The table below gives the ionisation energy, electron affinity and band gap for 7 films that contain germanium, all of them calculated with r2SCAN in VASP 6.6.1. The crystal structures were relaxed beforehand with PBEsol.

```
crystal          crystal structure                     film  ionisation energy (eV)  electron affinity (eV)  band gap (eV)
SiGeO4(100)                P-42_1m                    8.6 Å                   8.888                   5.213           3.67
SiGeN2O(100)                  P2_1                    9.6 Å                   7.033                   3.574           3.46
Si2GeSn(11-20)                 R3m          8.2 Å, H-capped                   4.763                   3.400           1.36
Cd3HgGe4N8(010)                  –  14 Å, Hg at the surface                   6.058                   4.760           1.30
Ge2SnTe2Se(010)                 Cm                    4.2 Å                   4.589                   3.924           0.67
PtGeO3(010)                     Cc                    5.9 Å                   6.151                   5.488           0.66
Ge3TeSeS(11-20)               P3m1                    9.9 Å                   4.754                   4.136           0.62
```

In this set, the band gap is largest for SiGeO4(100) and smallest for Ge3TeSeS(11-20), at 3.67 eV and 0.62 eV respectively. As a rule, though not without exception, a crystal with a higher ionisation energy also has a larger band gap here. This does not hold for PtGeO3(010) and Si2GeSn(11-20). Although PtGeO3(010) has the higher ionisation energy (6.151 eV against 4.763 eV), its band gap (0.66 eV) is smaller than that of Si2GeSn(11-20) (1.36 eV). Of the crystals in the table, 3 contain silicon. Their band gap averages 2.83 eV, against 0.81 eV for all others.